Below are effective electron mass and minimum direct gap of 15 crystals that contain oxygen. The values come from PBE calculations run in GPAW. These calculations start from structures relaxed with r2SCAN. The mass column is derived from the formula alone.

\begin{tabular}{lrrr}
\hline
crystal & electron mass (mₑ) & minimum direct gap (eV) & mean atomic mass (u) \\
\hline
Ba2ZrPbO6 (Fm-3m) & 0.38 & 2.395 & 66.91 \\
MgGeO2 (R-3m) & 0.51 & 1.478 & 32.23 \\
ZrHfTiPb3O9 (P3m1) & 1.46 & 2.844 & 72.21 \\
BaTiO3 (cubic perovskite) & 0.59 & 1.811 & 46.64 \\
ZrHfO4 (P2\_1) & 1.39 & 3.653 & 55.62 \\
BaZr2PbO6 (Amm2) & 0.64 & 3.808 & 62.30 \\
MgZn4CdO6 (P2/m) & 0.19 & 1.091 & 41.19 \\
Ca2SO (P4/mmm) & 0.43 & 2.335 & 32.05 \\
Zn2Ga3InO8 (R-3m) & 0.22 & 2.088 & 41.62 \\
ZnSnO3 (R3c) & 0.20 & 1.380 & 46.42 \\
Ba2ZrTiO6 (P4/mmm) & 0.61 & 2.382 & 50.97 \\
InAgO2 (R-3m) & 0.30 & 1.045 & 63.67 \\
Ge2SnO6 (C222) & 0.55 & 2.585 & 40.00 \\
SiGeO4 (I-4) & 0.55 & 4.962 & 27.45 \\
Ba2TiSnO6 (P4/mmm) & 0.40 & 2.903 & 53.72 \\
\hline
\end{tabular}

Minimum direct gap ranges from 1.045 eV for InAgO2 to 4.962 eV for SiGeO4. The table shows a tendency for minimum direct gap to follow effective electron mass. Crystals with a larger effective electron mass mostly have a larger minimum direct gap.

Compare BaTiO3 and Ba2TiSnO6: effective electron mass is 0.59 mₑ and 0.40 mₑ, minimum direct gap is 1.811 eV and 2.903 eV. So BaTiO3 has the larger effective electron mass but the smaller minimum direct gap. The same break in the trend shows for ZrHfTiPb3O9 and SiGeO4. The effective electron mass of ZrHfTiPb3O9 is larger, 1.46 mₑ against 0.55 mₑ, while its minimum direct gap (2.844 eV) is smaller than that of SiGeO4 (4.962 eV). Mean minimum direct gap: 1.520 eV for the 3 crystals that contain zinc, 2.683 eV for the rest. Not all of these crystals are known to be makeable. Some are purely hypothetical, and these calculations cannot tell which can be made.